## Crystals that contain copper: band gaps

The following table contains calculated values of the band gaps for 20 crystals that contain copper. The calculations were carried out in VASP with HSE06. Relaxation of the crystal structures had been carried out with PBE in advance. The mean atomic mass is determined by the formula alone and does not come from the calculations.

```
crystal                mean atomic mass (u)  band gap (eV)
NaCu3SO (R3m)                            44            3.3
NaLiHf4Cu2Se10 (Amm2)                    92            1.2
KCuH3 (I4/mcm)                           21            0.0
Li3CuO3 (P4_2/mnm)                       19            2.8
Cu3AsP (Cmme)                            59            0.0
AlCo4CuSe8 (F-43m)                       68            1.1
Na2InCuP2 (P-4m2)                        48            0.8
Al2Cu2Se3S (C2)                          56            2.3
TaCuO3 (R-3c)                            58            2.0
KCuO (half-Heusler)                      40            0.9
CsRbHf2Cu2N4 (I-42m)                     76            1.3
LiCuH2 (I-42d)                           18            3.0
Rb4CuPBr3 (P-6m2)                        75            0.0
CuBr (zinc blende)                       72            2.1
CuBiH4 (Cmmm)                            46            0.0
AlCuSe2 (I-42d)                          62            2.1
Cu2GeP2Cl2 (Fmm2)                        48            0.0
CuAg2TeS3I (Cm)                          79            1.8
Cu3I2Br (Imm2)                           87            2.4
LaCuSO (P-6m2)                           63            1.3
```

In this set of crystals, the band gap shows no clear dependence on the mean atomic mass. For Cu3AsP and TaCuO3, the mean atomic mass is almost equal (59 u and 58 u), while the band gap is clearly not (0.0 eV and 2.0 eV).